This table collects calculated birefringences for 13 crystals of space group R-3. The method throughout is PBEsol, and the program is Quantum ESPRESSO 7.5. The mean atomic mass is not a result of the calculations. It follows directly from the chemical formula.

| crystal | mean atomic mass (u) | birefringence, extraordinary less ordinary index |
|---|---|---|
| LiNbO3 | 29.57 | −0.4193 |
| LiTaO3 | 47.18 | −0.3532 |
| MgTiO3 | 24.03 | −0.2939 |
| TiZnO3 | 32.25 | −0.2368 |
| CaMgC2O6 | 18.44 | −0.1893 |
| NaAsF6 | 26.49 | 0.0004 |
| LiAsF6 | 24.48 | 0.0021 |
| NbGaF6 | 34.58 | 0.0030 |
| CsAsF6 | 40.23 | 0.0139 |
| RbAsF6 | 34.30 | 0.0144 |
| KAsF6 | 28.50 | 0.0147 |
| CsNbF6 | 42.48 | 0.0224 |
| Li8SnO6 | 18.01 | 0.0241 |

The birefringence does not follow the mean atomic mass in any clear way across the crystals listed. The 6 crystals that contain oxygen have a mean birefringence of -0.2447. For the others the mean is 0.0101.